For 11 crystals of space group Imm2, the table gives the longitudinal speed of sound and mean nearest-neighbour distance that VASP 6.6.1 yields at the PBEsol level.

```json
[
  {"crystal": "AlB2P3", "longitudinal speed of sound (km/s)": 9.59, "mean nearest-neighbour distance (Å)": 2.0327},
  {"crystal": "Al3AsPN", "longitudinal speed of sound (km/s)": 7.19, "mean nearest-neighbour distance (Å)": 2.1818},
  {"crystal": "Al2GaP3", "longitudinal speed of sound (km/s)": 7.14, "mean nearest-neighbour distance (Å)": 2.3621},
  {"crystal": "Al4GaP5", "longitudinal speed of sound (km/s)": 7.42, "mean nearest-neighbour distance (Å)": 2.3648},
  {"crystal": "NaLi5S3", "longitudinal speed of sound (km/s)": 6.39, "mean nearest-neighbour distance (Å)": 2.4375},
  {"crystal": "Ga2InAs2P", "longitudinal speed of sound (km/s)": 4.85, "mean nearest-neighbour distance (Å)": 2.4485},
  {"crystal": "ZnCdHgSe3", "longitudinal speed of sound (km/s)": 3.51, "mean nearest-neighbour distance (Å)": 2.5507},
  {"crystal": "Cd5TeSe2S2", "longitudinal speed of sound (km/s)": 3.69, "mean nearest-neighbour distance (Å)": 2.5874},
  {"crystal": "AlCuPt", "longitudinal speed of sound (km/s)": 4.83, "mean nearest-neighbour distance (Å)": 2.6092},
  {"crystal": "AlGa4Sb5", "longitudinal speed of sound (km/s)": 4.20, "mean nearest-neighbour distance (Å)": 2.6485},
  {"crystal": "Na5LiS3", "longitudinal speed of sound (km/s)": 5.21, "mean nearest-neighbour distance (Å)": 2.6894}
]
```

At 2.6894 Å, the mean nearest-neighbour distance of Na5LiS3 exceeds that of every other crystal here, and at 2.0327 Å, the mean nearest-neighbour distance of AlB2P3 falls below all the rest. A higher longitudinal speed of sound tends to go with a smaller mean nearest-neighbour distance in this set. One exception involves Na5LiS3 and ZnCdHgSe3. The longitudinal speed of sound of Na5LiS3 is higher (5.21 km/s against 3.51 km/s), but its mean nearest-neighbour distance is larger (2.6894 Å against 2.5507 Å).